# Crystals of space group P3m1 that contain oxygen: maximum atomic spin moment and band gap

Calculated values of maximum atomic spin moment and band gap are reported here for 8 crystals of space group P3m1 that contain oxygen. All calculations used LDA as implemented in VASP 6.6.1.

| crystal | max. spin moment of an atom (μB) | band gap (eV) |
|---|---|---|
| La3GdO6 | 6.78 | 3.12 |
| LaGdO3 | 6.78 | 3.12 |
| GdYO3 | 6.77 | 3.13 |
| GdScO3 | 6.76 | 3.04 |
| GdAlO3 | 6.76 | 2.45 |
| LaNdO3 | 2.80 | 0.00 |
| CdNiO2 | 1.31 | 0.00 |
| HfTiVO6 | 0.99 | 0.00 |

Crystals with a larger band gap tend to have a larger maximum atomic spin moment as well. GdYO3 and La3GdO6 do not follow this tendency. GdYO3 has the larger band gap (3.13 eV against 3.12 eV), but its maximum atomic spin moment is smaller (6.77 μB against 6.78 μB). Mean maximum atomic spin moment: 6.77 μB for the 5 crystals that contain gadolinium, 1.70 μB for the remaining ones.